Listed below are the Poisson's ratio, bulk modulus and Debye temperature of 11 crystals of space group P3m1, as calculated with PBEsol in GPAW. No calculation is needed for the mean atomic mass, which follows from the formula alone.

| crystal | mean atomic mass (u) | Poisson's ratio | bulk modulus (GPa) | elastic Debye temperature (K) |
|---|---|---|---|---|
| SiGe | 50.4 | 0.223 | 81.8 | 448 |
| YZnAgP2 | 64.8 | 0.310 | 95.2 | 337 |
| Cd2Hg2SeS3 | 100.1 | 0.374 | 57.6 | 178 |
| AlIn3Sb4 | 107.3 | 0.287 | 43.3 | 207 |
| Zn3Te2Se | 88.4 | 0.295 | 53.3 | 238 |
| NbSiC2 | 36.3 | 0.310 | 200.6 | 609 |
| Zn2TeSe | 84.3 | 0.305 | 56.5 | 243 |
| AlInSbP | 73.6 | 0.290 | 59.7 | 281 |
| ZnHg2Te2S | 125.6 | 0.350 | 49.0 | 164 |
| MgZn2HgS4 | 60.5 | 0.353 | 66.8 | 260 |
| Al3BiSbAs | 81.1 | 0.277 | 53.5 | 264 |

Of all entries, NbSiC2 has the highest bulk modulus (200.6 GPa) and AlIn3Sb4 the lowest (43.3 GPa). A higher bulk modulus usually comes with a lower mean atomic mass in this table, with some exceptions. One exception is Cd2Hg2SeS3: its bulk modulus is higher than that of Al3BiSbAs (57.6 GPa against 53.5 GPa), yet its mean atomic mass is higher, at 100.1 u against 81.1 u.